Calculated net spin moment per atom, density of states near the Fermi level and work function of films with (001) faces

The table below gives the net spin moment per atom, density of states near the Fermi level and work function of 10 films with (001) faces, calculated with r2SCAN in VASP 6.6.1. The structures used had previously been relaxed with PBEsol.

| crystal | crystal structure | film | net moment per atom (μB) | DOS within 0.2 eV of the Fermi level (states/eV per atom) | work function (eV) |
|---|---|---|---|---|---|
| Ti2CrN3(001) | Immm | 13.2 Å | 0.4 | 0.326 | 3.29 |
| MnSi(001) | P2_13 | 4.5 Å | 1.3 | 0.437 | 4.39 |
| MnS2(001) | Pa-3 | 5.4 Å | 1.0 | 0.193 | 4.40 |
| NiCu(001) | C2/m | 4.2 Å | 0.3 | 0.896 | 4.53 |
| Co3Ni2Pt(001) | – | 10 Å, Co at the surface | 1.3 | 0.903 | 4.64 |
| NiPd(001) | – | 9 Å, Pd at the surface | 0.6 | 0.865 | 4.70 |
| MnAu2(001) | I4/mmm | 17.4 Å | 1.5 | 0.337 | 4.73 |
| MnFe2(001) | Fmmm | 17.9 Å | 1.9 | 0.879 | 4.98 |
| Fe2Co(001) | Fmmm | 17.8 Å | 2.4 | 0.508 | 4.98 |
| Cr3Se4(001) | C2/m | 11.2 Å | 1.4 | 0.253 | 4.99 |

At 4.99 eV, the work function of Cr3Se4(001) is the largest in the table. The work function of Ti2CrN3(001), at 3.29 eV, is the smallest. Crystals with a larger work function tend to have a larger net spin moment per atom as well. The tendency does not hold for NiPd(001) and MnSi(001). Here the crystal with the larger work function, NiPd(001) (4.70 eV against 4.39 eV), has the smaller net spin moment per atom (0.6 μB against 1.3 μB). Although their work functions are almost equal, at 4.70 eV and 4.73 eV, NiPd(001) and MnAu2(001) differ clearly in net spin moment per atom: 0.6 μB against 1.5 μB.